**Calculated minimum direct gaps for crystals that contain silicon**

Here you find calculated minimum direct gaps for 11 crystals that contain silicon. The method is G0W0@LDA, and the program is ABINIT 10.8.3. Before these calculations, the structures were relaxed with a different method, PBE. The mean atomic mass does not come from the calculations. You can get it from the formula alone.

<table>
<tr><th>crystal</th><th>mean atomic mass (u)</th><th>minimum direct gap (eV)</th></tr>
<tr><td>CaSiO3 (cubic perovskite)</td><td>23.2</td><td>6.811</td></tr>
<tr><td>TiSiO4 (F-43m)</td><td>23.3</td><td>7.372</td></tr>
<tr><td>SiGeO4 (Cmmm)</td><td>27.5</td><td>5.002</td></tr>
<tr><td>GeSiC2 (P-4m2)</td><td>31.2</td><td>2.674</td></tr>
<tr><td>SnSiO4 (F-43m)</td><td>35.1</td><td>5.992</td></tr>
<tr><td>SiSnC2 (P-4m2)</td><td>42.7</td><td>2.665</td></tr>
<tr><td>HfSiO4 (F-43m)</td><td>45.1</td><td>7.310</td></tr>
<tr><td>SiGe (P-6m2)</td><td>50.4</td><td>0.770</td></tr>
<tr><td>SiGe (zinc blende)</td><td>50.4</td><td>1.866</td></tr>
<tr><td>Si3Sn (P-4m2)</td><td>50.7</td><td>0.818</td></tr>
<tr><td>Sr3SiSe (P3m1)</td><td>74.0</td><td>1.205</td></tr>
</table>

- TiSiO4 has the largest minimum direct gap in the table, with 7.372 eV. SiGe (P-6m2) has the smallest minimum direct gap, with 0.770 eV.
- As a rule, a larger minimum direct gap comes with a lower mean atomic mass. There may be exceptions.
- Not all crystals follow it. HfSiO4 has a larger minimum direct gap than SiGeO4, 7.310 eV versus 5.002 eV. Its mean atomic mass, however, is higher: 45.1 u versus 27.5 u.
- The mean minimum direct gap is 6.497 eV for the 5 crystals that contain oxygen. It is 1.666 eV for the remaining crystals.